# Table of gap between filled and empty levels and maximum atomic spin moment for point defects in crystals that contain fluorine

The gap between filled and empty levels and maximum atomic spin moment listed here for 15 point defects in crystals that contain fluorine are calculated values (LDA, GPAW). Structures were relaxed beforehand with PBE.

```
crystal	crystal structure	defect	gap between filled and empty levels (eV)	max. spin moment of an atom (μB)
LiF	rock salt	F vacancy, cell of 31 atoms	1.00	0.03
NaAuF4	I4/mcm	Sn-doped, cell of 24 atoms	0.51	0.57
KSrCO3F	Amm2	Bi-doped, +2% biaxial strain in the (11-20) plane, cell of 28 atoms	0.38	0.30
MgF2	rutile	Sb-doped, +1.5% biaxial strain in the (001) plane, cell of 24 atoms	0.36	0.34
GaF3	R-3c	Ga vacancy, cell of 31 atoms	0.28	0.36
MgHgF4	Cmmm	S-doped, −0.8% biaxial strain in the (100) plane, cell of 24 atoms	0.19	0.42
AlF3	ReO3 type	Al vacancy, cell of 31 atoms	0.12	0.31
AlTlF4	I4/mcm	Ge-doped, cell of 24 atoms	0.10	0.29
CaZnF4	I4_1/a	Zn vacancy, cell of 23 atoms	0.02	0.14
ZnF2	rutile	25% Ag, +1.6% biaxial strain in the (001) plane	0.00	0.55
LiBiF6	R-3	Hf-doped, cell of 32 atoms	0.00	0.11
KNaTiF6	F-43m	Ba-doped, cell of 36 atoms	0.00	0.21
LiPF6	R-3	Sn-doped, +3% biaxial strain in the (0001) plane, cell of 32 atoms	0.00	0.06
LiMnF3	P6_322	Cu interstitial, cell of 31 atoms	0.00	4.45
Na2LiF3	P-3m1	Li vacancy, cell of 23 atoms	0.00	0.11
```

The table shows no clear relation between gap between filled and empty levels and maximum atomic spin moment.